Calculated distance to the site's neighbours and gap between filled and empty levels of molybdenum-doped crystals

Calculations with GPAW 26.7.0 at the PBE+D3(BJ) level have now been completed for 8 molybdenum-doped crystals, and the table gives their distance to the site's neighbours and gap between filled and empty levels.

| crystal | crystal structure | defect | mean distance to neighbours (Å) | gap between filled and empty levels (eV) |
|---|---|---|---|---|
| WTeSe | P-6m2 | Mo-doped, cell of 24 atoms | 2.70 | 0.74 |
| W4Se5S3 | P3m1 | Mo-doped, cell of 36 atoms | 2.52 | 0.71 |
| W4Se3S5 | P3m1 | Mo-doped, cell of 36 atoms | 2.47 | 0.47 |
| W4Te3S5 | P3m1 | Mo-doped, cell of 36 atoms | 2.44 | 0.00 |
| W3SeS5 | Cm | Mo-doped, cell of 27 atoms | 2.43 | 0.88 |
| WS2 | P6_3/mmc | Mo-doped, +2.4% biaxial strain in the (0001) plane, cell of 24 atoms | 2.42 | 0.69 |
| WSeS | P-6m2 | Mo-doped, cell of 24 atoms | 2.42 | 0.75 |
| BiF5 | I4/m | Mo-doped, cell of 24 atoms | 1.84 | 0.00 |

Here, distance to the site's neighbours seems unrelated to gap between filled and empty levels.